# Crystals of space group Pm that contain iodine: formation energy, density, band gap and volume per atom

The table below gives the formation energy, density, band gap and volume per atom of 16 crystals of space group Pm that contain iodine, which I calculated with PBEsol in VASP.

```
crystal        formation energy (eV/atom)  density (g/cm³)  band gap (eV)  volume per atom (Å³)
Li4H8IBr2ClO4                       -1.35            2.794            4.1                  12.5
Li4H8I2BrClO4                       -1.32            2.929            4.0                  13.3
Bi4IBr3O4                           -1.14            7.861            2.2                  22.3
Ba2C2S2IN2Cl                        -1.02            3.685            4.0                  24.9
Au2PTe3I2                           -0.11            7.814            0.0                  28.2
Cr2Hg4As3I3                          0.03            6.952            0.0                  30.1
Cs2Ag4IBrCl4                        -0.96            4.678            2.1                  30.9
MgZnCd2As2I2                        -0.35            4.760            0.0                  31.3
AgAu3Hg4Te4I4                       -0.18            8.066            0.4                  32.4
Sb4SeS3I4                           -0.42            4.984            1.2                  32.5
Sb4Se3SI4                           -0.41            5.291            1.1                  33.0
Cs2Mg2I3Cl3                         -1.74            3.835            3.7                  34.7
Cs2Mg2I3BrCl2                       -1.70            3.994            3.7                  35.2
Cs2Mg2I3Br2Cl                       -1.67            4.129            3.5                  35.8
Cs2Mg2I3Br3                         -1.63            4.285            3.5                  36.2
Cs2Rb2IN                            -0.21            3.031            0.0                  52.7
```

Among the 7 entries that contain chlorine, the band gap averages 3.6 eV. The remaining crystals average 0.9 eV. Where the band gap is larger, the formation energy tends to be lower. Ba2C2S2IN2Cl goes against this. Its band gap is larger than that of Cs2Mg2I3Br2Cl (4.0 eV against 3.5 eV), yet its formation energy is higher (-1.02 eV/atom against -1.67 eV/atom).

Band gaps calculated with PBEsol are usually smaller than measured ones. These results say nothing about whether each crystal can actually be made. Some of them exist only on paper.